# Films that contain sulfur: calculated band gap and electron affinity

Below are 10 films that contain sulfur. For each one, unnamed-code calculations at the PBE level give the band gap and electron affinity shown.

```
crystal             crystal structure                    film  band gap (eV)  electron affinity (eV)
Cd5Se4S(100)                     Imm2                   4.3 Å          1.923                   3.882
MgS2(11-20)                      R-3m                   4.0 Å          1.682                   4.034
Ag2S(010)                        Cmcm                  14.8 Å          1.212                   4.239
Zr2SO3(010)                         –  10 Å, S at the surface          2.249                   4.695
NaBiS2(11-20)                    R-3m                  12.2 Å          1.700                   3.185
Zn3Cd2Te2S3(11-20)                R3m                   6.3 Å          1.701                   3.808
LaHS(100)                      P4/nmm                   8.1 Å          1.302                   2.858
BeS(110)                  zinc blende                  12.1 Å          2.719                   3.771
CdHgTeS(11-20)                   P3m1                   8.9 Å          1.067                   4.467
ZnS(10-10)                     P6_3mc                   4.4 Å          0.747                   4.218
```

The band gap is largest for BeS(110), at 2.719 eV, and smallest for ZnS(10-10), at 0.747 eV. The electron affinity and the band gap show no clear relation in this table. With electron affinities of 3.808 eV and 3.771 eV, Zn3Cd2Te2S3(11-20) and BeS(110) are close in electron affinity, yet their band gaps (1.701 eV against 2.719 eV) are clearly apart.